All values in the table were calculated with PBE in the unnamed code and give the effective hole mass, elastic constant C13, shear modulus and effective electron mass of 9 crystals of space group R3.

```
crystal	hole mass (mₑ)	C13 (GPa)	shear modulus (GPa)	electron mass (mₑ)
ZnCdGe2O6	2.253	41	42.93	0.2
Zn2SiSnO6	2.172	42	34.08	0.2
LaAl2GaO6	2.135	90	79.93	0.4
La2ScAlO6	1.963	61	48.16	1.0
YGaIn2O6	1.933	90	57.87	0.3
Al3BiO6	1.896	82	86.56	0.6
Mg4Ti2SiGeO12	1.640	80	88.65	1.5
Y2Sc3GaN6	0.561	98	49.87	0.7
Al3GaSe6	0.499	39	32.37	0.1
```

Y2Sc3GaN6 has the highest elastic constant C13 in the table (98 GPa), and Al3GaSe6 has the lowest elastic constant C13 (39 GPa). As a tendency, a higher elastic constant C13 is found together with a higher shear modulus. Mg4Ti2SiGeO12 runs against this tendency: its shear modulus is higher than that of Y2Sc3GaN6 (88.65 GPa vs. 49.87 GPa), but its elastic constant C13 is lower (80 GPa vs. 98 GPa).